### Table of Fermi velocity, density and formation energy for crystals that contain thorium

Below are 7 crystals that contain thorium with their Fermi velocity, density and formation energy. Each value was calculated in the unnamed plane-wave code with r2SCAN+SOC.

| crystal | structure | mean Fermi velocity (×10⁵ m/s) | density (g/cm³) | formation energy (eV/atom) |
|---|---|---|---|---|
| ThSi | P6_3/mmc | 2.776 | 6.41 | -0.2999 |
| ThSi | NiAs type | 3.689 | 7.61 | -0.4363 |
| ThSi2 | I4/mmm | 6.109 | 7.77 | -0.2379 |
| ThSi2 | P6/mmm | 6.501 | 7.83 | -0.6272 |
| ThSi | CsCl type | 3.501 | 8.99 | -0.3741 |
| ThRh3 | Cu3Au type | 4.539 | 13.01 | -0.7453 |
| ThPt3 | Cu3Au type | 1.727 | 18.17 | -1.0891 |

As a rule of thumb, a higher density comes with a lower formation energy in this table. Some crystals do not follow it. Compare ThSi2 (I4/mmm) and ThSi (P6_3/mmc). ThSi2 (I4/mmm) has the higher density, 7.77 g/cm³ against 6.41 g/cm³. But its formation energy is higher, -0.2379 eV/atom against -0.2999 eV/atom. ThSi2 (I4/mmm) and ThSi2 (P6/mmm) are close in density, with 7.77 g/cm³ and 7.83 g/cm³. Still, their values of formation energy are far apart, -0.2379 eV/atom and -0.6272 eV/atom.